Table of band gap, mean nearest-neighbour distance and density for crystals of space group Cm that contain arsenic

For each of 11 crystals of space group Cm that contain arsenic, the band gap, mean nearest-neighbour distance and density were calculated with r2SCAN using GPAW and are given in the table below.

| crystal | band gap (eV) | mean nearest-neighbour distance (Å) | density (g/cm³) |
|---|---|---|---|
| Al2GaBAs4 | 0.549 | 2.2810 | 4.389 |
| WMoAs2P2 | 0.000 | 2.3574 | 8.523 |
| Al3Ga2Sb4As | 0.944 | 2.5835 | 4.672 |
| AlGa4Sb2As3 | 0.753 | 2.4999 | 5.113 |
| ScAl2B5As8 | 0.407 | 2.1816 | 4.532 |
| Al5AsP4 | 1.845 | 2.3803 | 2.634 |
| AlIn5As3P3 | 0.774 | 2.5313 | 4.887 |
| Al2Ga2SbAs2P | 0.773 | 2.4425 | 4.330 |
| AlGa2BAs4 | 0.806 | 2.2746 | 4.843 |
| GaInSbAs | 0.000 | 2.5724 | 5.533 |
| GaIn3Sb2As2 | 0.000 | 2.6025 | 5.582 |

Crystals with a higher density mostly have a smaller band gap. Compare Al3Ga2Sb4As and Al2Ga2SbAs2P. The density is 4.672 g/cm³ for Al3Ga2Sb4As and 4.330 g/cm³ for Al2Ga2SbAs2P, and the band gap is 0.944 eV for Al3Ga2Sb4As and 0.773 eV for Al2Ga2SbAs2P. The crystal with the higher density thus has the larger band gap, against the tendency. AlIn5As3P3 also runs against the tendency. Its density is higher than that of Al2GaBAs4 (4.887 g/cm³ against 4.389 g/cm³), yet its band gap is larger than that of Al2GaBAs4 (0.774 eV against 0.549 eV). Mean band gap: 0.856 eV for the 8 crystals that contain aluminium, 0.000 eV for the rest.